Longitudinal speed of sound, lattice parameter a and Poisson's ratio of crystals of space group R-3

For 10 crystals of space group R-3 I have computed the longitudinal speed of sound, lattice parameter a and Poisson's ratio with rigid-ion Morse, using LAMMPS. The results are collected in the table below.

| crystal | longitudinal speed of sound (km/s) | a (Å) | Poisson's ratio |
|---|---|---|---|
| Al2O3 | 10.04 | 4.793 | 0.29 |
| MgSiO3 | 9.00 | 4.819 | 0.32 |
| ScAl3O6 | 10.03 | 4.882 | 0.31 |
| MgGeO3 | 7.99 | 4.959 | 0.29 |
| Mg2TiSiO6 | 8.78 | 4.961 | 0.31 |
| MgSnO3 | 6.61 | 5.282 | 0.30 |
| Ba2Zr2Ge3O12 | 6.12 | 5.289 | 0.34 |
| Sc2O3 | 8.74 | 5.412 | 0.27 |
| GeSn3O8 | 7.52 | 7.000 | 0.28 |
| ZrSn3O8 | 7.70 | 7.293 | 0.27 |

On the whole, crystals with a higher longitudinal speed of sound have a smaller lattice parameter a, although there are exceptions. Consider ZrSn3O8 and Ba2Zr2Ge3O12. The longitudinal speed of sound is 7.70 km/s for ZrSn3O8 and 6.12 km/s for Ba2Zr2Ge3O12, so ZrSn3O8 has the higher longitudinal speed of sound. Its lattice parameter a, however, is larger: 7.293 Å, as against 5.289 Å. In the series MgSiO3 4.819 Å, MgGeO3 4.959 Å, MgSnO3 5.282 Å, where only one element changes, passing down a group of the periodic table, the lattice parameter a rises at each step. If I take only the 3 crystals that contain tin, the mean lattice parameter a comes to 6.525 Å. The remaining crystals give a mean of 5.016 Å.